**A table of minimum direct gaps for crystals that contain phosphorus**

The table below collects the minimum direct gaps for 9 crystals that contain phosphorus, computed with SCAN in VASP 6.6.1. Just so it's clear where the structures come from, they had been relaxed with LDA beforehand, not with the method used for these values. Unlike the other columns, the mean atomic mass follows from the formula alone.

<table>
<tr><th>crystal</th><th>mean atomic mass (u)</th><th>minimum direct gap (eV)</th></tr>
<tr><td>In6As5P (P3m1)</td><td>91</td><td>0.208</td></tr>
<tr><td>In5As4P (I-4)</td><td>90</td><td>0.296</td></tr>
<tr><td>In3As2P (C2)</td><td>88</td><td>0.457</td></tr>
<tr><td>Ga6As5P (P3m1)</td><td>69</td><td>1.091</td></tr>
<tr><td>Al3BP4 (R3m)</td><td>27</td><td>1.541</td></tr>
<tr><td>B2PN (R3m)</td><td>17</td><td>1.643</td></tr>
<tr><td>Al6As5P (P3m1)</td><td>47</td><td>2.552</td></tr>
<tr><td>BP (zinc blende)</td><td>21</td><td>3.849</td></tr>
<tr><td>ScGa2PO7 (Cm)</td><td>30</td><td>4.798</td></tr>
</table>

Most of the time, the crystal with the higher mean atomic mass is the one with the smaller minimum direct gap. Take ScGa2PO7 and B2PN, though. The mean atomic mass of ScGa2PO7 is higher, 30 u to 17 u, but its minimum direct gap, at 4.798 eV, is larger than the 1.643 eV of B2PN. Swap one element for the next one down its group, keep the rest, and the minimum direct gap decreases at every step: Al6As5P 2.552 eV, Ga6As5P 1.091 eV, In6As5P 0.208 eV. If we take just the 3 crystals that contain indium, their minimum direct gap averages 0.320 eV, against 2.579 eV for the other crystals.